For 8 crystals of space group I-42d, the lattice parameter a, density and formation energy below were calculated with PET-MAD-S 1.6+D3(BJ) in UPET. The formula alone fixes the mean atomic mass, so it is not a result of the calculations.

```
crystal  a (Å)  density (g/cm³)  formation energy (eV/atom)  mean atomic mass (u)
MgCdTe2   6.46              4.8                       −0.81                  98.0
SrSiAs2   7.06              4.4                       −0.78                  66.4
AlCuSe2   5.57              4.9                       −0.73                  62.1
AgGaS2    5.75              4.7                       −0.69                  60.4
SnS2      5.58              3.8                       −0.50                  60.9
MgSiAs2   5.90              3.6                       −0.41                  50.6
AlAgTe2   6.34              5.4                       −0.41                  97.5
GaAgTe2   6.34              6.0                       −0.32                 108.2
```

In this table, density and formation energy show no clear relation.